### A table of distance to the site's neighbours, change in volume per atom and substitution energy for arsenic-doped crystals that contain oxygen

The table below gives the distance to the site's neighbours, change in volume per atom and substitution energy for 13 arsenic-doped crystals that contain oxygen. All numbers come from r2SCAN calculations run in VASP.

\begin{tabular}{lrrrrr}
\hline
crystal & crystal structure & defect & mean distance to neighbours (Å) & change in volume (\%) & substitution energy (eV) \\
\hline
SiGe3O8 & Cmmm & As-doped, cell of 24 atoms & 2.42 & 28.8 & 8.56 \\
SnO2 & Pa-3 & As-doped, cell of 24 atoms & 2.26 & 9.4 & 7.14 \\
Li2O & antifluorite & As-doped, cell of 48 atoms & 2.31 & 6.9 & 8.25 \\
SiCO4 & I4\_1md & As-doped, cell of 24 atoms & 1.71 & 4.5 & 7.76 \\
CdO & rock salt & As-doped, cell of 32 atoms & 2.57 & 4.4 & 4.82 \\
ZnN2O6 & Pa-3 & As-doped, cell of 36 atoms & 1.64 & 3.7 & -1.97 \\
PaSO & half-Heusler & As-doped, cell of 24 atoms & 2.74 & 2.1 & 2.06 \\
LaCuSO & P4/nmm & As-doped, cell of 32 atoms & 2.41 & 1.2 & 1.66 \\
ZrSO & P4/nmm & As-doped, cell of 24 atoms & 2.96 & 1.1 & 2.90 \\
Sn2SeO3 & R-3m & As-doped, cell of 24 atoms & 2.63 & 1.1 & 2.25 \\
Bi2TeO2 & I4/mmm & As-doped, cell of 25 atoms & 3.72 & -0.8 & 1.65 \\
LiTaO3 & R3c & As-doped, cell of 40 atoms & 1.87 & -2.5 & 6.57 \\
Pb3O4 & Pbam & As-doped, cell of 28 atoms & 1.88 & -3.2 & -0.32 \\
\hline
\end{tabular}

Most crystals with a higher substitution energy also show a larger change in volume per atom. This does not have to hold for every pair. One exception can be seen when As-doped LiTaO3 is compared with As-doped ZnN2O6. As-doped LiTaO3 has the higher substitution energy, 6.57 eV against -1.97 eV. But its change in volume per atom is smaller, -2.5 % against 3.7 %. As-doped SiGe3O8 has a change in volume per atom of 28.8 %. This is the largest change in volume per atom in the table. As-doped Pb3O4 has the smallest change in volume per atom, at -3.2 %.